Table of work function and density of states near the Fermi level, calculated with optB88-vdW in VASP 6.6.1, covering 11 films with (010) faces. The crystal structures used here come from relaxations done with PBEsol.

```
crystal         crystal structure                     film  work function (eV)  DOS within 0.2 eV of the Fermi level (states/eV per atom)
CuAuSn2(010)                 Pnnm                   14.6 Å                4.54                                                       0.41
Nb2AsP(010)                  Imm2                    5.1 Å                4.65                                                       0.94
Ta2VC3(010)                  Immm                   10.9 Å                4.11                                                       0.46
Fe3Co5Ru2(010)                  –  10 Å, Ru at the surface                5.32                                                       1.33
CuIrGe2(010)                 Pnnm                   13.1 Å                4.70                                                       0.49
TiTa(010)                    Cmmm                   13.7 Å                4.78                                                       1.74
AuPdSn8(010)                 C222                   11.5 Å                4.24                                                       0.44
PtIrSi2(010)               P2_1/m                    7.1 Å                5.11                                                       0.46
PtSi(010)                    Pnma                    3.6 Å                5.28                                                       0.58
FeCo(010)                       –  10 Å, Fe at the surface                5.18                                                       0.98
W3Si5Ge(010)                 Fmm2                   20.5 Å                4.56                                                       0.37
```

In crystals whose work function is larger, the density of states near the Fermi level is mostly higher. PtIrSi2(010) goes against this: its work function is larger than that of Nb2AsP(010) (5.11 eV against 4.65 eV), yet its density of states near the Fermi level of 0.46 states/eV per atom is lower than the 0.94 states/eV per atom of Nb2AsP(010). A further case: work function is 5.28 eV for PtSi(010) and 4.78 eV for TiTa(010), so PtSi(010) has the larger work function. Even so, the density of states near the Fermi level of PtSi(010) (0.58 states/eV per atom) is lower than that of TiTa(010) (1.74 states/eV per atom). Matching work function does not mean matching density of states near the Fermi level here. Fe3Co5Ru2(010) (5.32 eV) has a density of states near the Fermi level of 1.33 states/eV per atom, PtSi(010) (5.28 eV) one of 0.58 states/eV per atom.